**Point defects in crystals that contain iron: change in volume per atom, substitution energy and distance to the site's neighbours**

The table lists the change in volume per atom, substitution energy and distance to the site's neighbours of 12 point defects in crystals that contain iron, calculated with PBE in VASP 6.6.1.

\begin{tabular}{lrrrrr}
\hline
crystal & crystal structure & defect & change in volume (\%) & substitution energy (eV) & mean distance to neighbours (Å) \\
\hline
FeS2 & Pa-3 & Mn-doped, cell of 24 atoms & 0.9 & 0.2 & 2.2814 \\
FeAsO3 & R3m & Ti-doped, cell of 30 atoms & 5.9 & -5.0 & 1.8539 \\
In2FeS4 & spinel & Cr-doped, cell of 28 atoms & 0.7 & 0.1 & 2.3883 \\
BaAl9Fe2 & P6/mmm & Co-doped, cell of 24 atoms & -0.3 & -0.6 & 2.4740 \\
LaFe2BiO6 & R3 & Cd-doped, cell of 30 atoms & 3.7 & 1.7 & 2.2745 \\
AlFe2BiO6 & R3 & Sn-doped, cell of 40 atoms & 2.4 & -0.3 & 2.0947 \\
FeSe2 & Pnnm & As-doped, cell of 24 atoms & 0.0 & 0.4 & 2.4035 \\
V6FeNi & Pm-3 & Mn-doped, cell of 32 atoms & 0.2 & 0.1 & 2.5993 \\
YFe2 & cubic Laves & Zr-doped, cell of 24 atoms & -1.2 & -0.6 & 3.0017 \\
FeCo2Ge & Heusler & Mn-doped, cell of 32 atoms & -0.1 & 0.0 & 2.4749 \\
Fe3Co2Ni & P-3m1 & Li-doped, cell of 36 atoms & -0.1 & 0.4 & 2.4628 \\
Fe & I4/mmm & Ru-doped, cell of 32 atoms & 1.2 & 0.3 & 2.5243 \\
\hline
\end{tabular}

Of these crystals, Zr-doped YFe2 has the largest distance to the site's neighbours, at 3.0017 Å, and Ti-doped FeAsO3 the smallest distance to the site's neighbours, at 1.8539 Å. A larger change in volume per atom tends to go with a smaller distance to the site's neighbours. Ru-doped Fe and As-doped FeSe2 run against the tendency. Ru-doped Fe has the larger change in volume per atom, 1.2 % against 0.0 %, yet the larger distance to the site's neighbours, 2.5243 Å against 2.4035 Å. Mean distance to the site's neighbours: 2.0744 Å for the 3 crystals that contain oxygen, 2.5122 Å for the rest.

The defects are neutral, and their energies refer to atoms exchanged with the pure elements.